We calculate the distance to the site's neighbours and change in volume per atom of 6 chlorine-doped crystals that contain sulfur with r2SCAN+rVV10, running the unnamed code, and collect the results in this table.

\begin{tabular}{lrrrr}
\hline
crystal & crystal structure & defect & mean distance to neighbours (Å) & change in volume (\%) \\
\hline
Ag2HgSiSe2S2 & C2 & Cl-doped, cell of 32 atoms & 2.12 & 2.87 \\
MoSeS & P-6m2 & Cl-doped, cell of 24 atoms & 2.49 & -1.31 \\
Mo4Te5S3 & Cm & Cl-doped, cell of 24 atoms & 2.53 & 0.48 \\
TaS2 & P6\_3/mmc & Cl-doped, cell of 24 atoms & 2.59 & 0.32 \\
CuInS2 & I-42d & Cl-doped, cell of 32 atoms & 2.70 & 2.05 \\
TaSn2Se4S2 & P3m1 & Cl-doped, cell of 36 atoms & 2.80 & 1.20 \\
\hline
\end{tabular}

At 2.80 Å, the distance to the site's neighbours of Cl-doped TaSn2Se4S2 is the largest in the table. Cl-doped Ag2HgSiSe2S2 sits at the other end with 2.12 Å. In these data, the distance to the site's neighbours does not follow the change in volume per atom in any clear way.